### Formation energy and volume per atom in a set of crystals of four elements

Here are 12 crystals of four elements. The columns show formation energy and volume per atom. These are calculated values. The method is PBE, and the program is the unnamed code. The atomic mass values are not results of the calculations. They follow from the composition in the formula.

| crystal | structure | formation energy (eV/atom) | mean atomic mass (u) | volume per atom (Å³) |
|---|---|---|---|---|
| Zr2NbAl3N6 | P3m1 | -1.1929 | 36.7 | 10.197 |
| V3Ga2Co3N2 | P-4m2 | -0.4107 | 49.7 | 11.295 |
| Sr2ZrHfO6 | Amm2 | -3.2680 | 54.1 | 14.470 |
| LuNi2B2C | I4/mmm | -0.5169 | 54.3 | 10.597 |
| NiIrRu2Si8 | R3m | -0.3507 | 56.5 | 14.857 |
| Ti2GaCuSe6 | P4/mmm | -0.2405 | 70.3 | 24.381 |
| GaIn5As3P3 | P31m | -0.2388 | 80.1 | 26.952 |
| Ni3Pd2Ir3Si4 | Pm | -0.5165 | 89.8 | 13.145 |
| La3Mg3Ga2Tl | P-6 | -0.4419 | 92.6 | 26.888 |
| LuTlTeSe | R3m | -1.1495 | 146.5 | 31.343 |
| CuAuSnBi | P3m1 | -0.0430 | 147.1 | 22.992 |
| ZrHfTi2W8 | P3m1 | -0.0334 | 153.0 | 18.008 |

Among these crystals, LuTlTeSe has the largest volume per atom. Zr2NbAl3N6 has the smallest one. The mean atomic mass and the volume per atom tend to rise together. A higher mean atomic mass usually comes with a larger volume per atom. Some crystals may not follow. ZrHfTi2W8 and GaIn5As3P3 break this trend. ZrHfTi2W8 has the higher mean atomic mass of the two, 153.0 u against 80.1 u. Yet its volume per atom is smaller: 18.008 Å³ against 26.952 Å³. Ni3Pd2Ir3Si4 and NiIrRu2Si8 break the tendency too. Ni3Pd2Ir3Si4 has the higher mean atomic mass, with 89.8 u against 56.5 u. Yet its volume per atom is smaller. It is 13.145 Å³, against 14.857 Å³ for NiIrRu2Si8.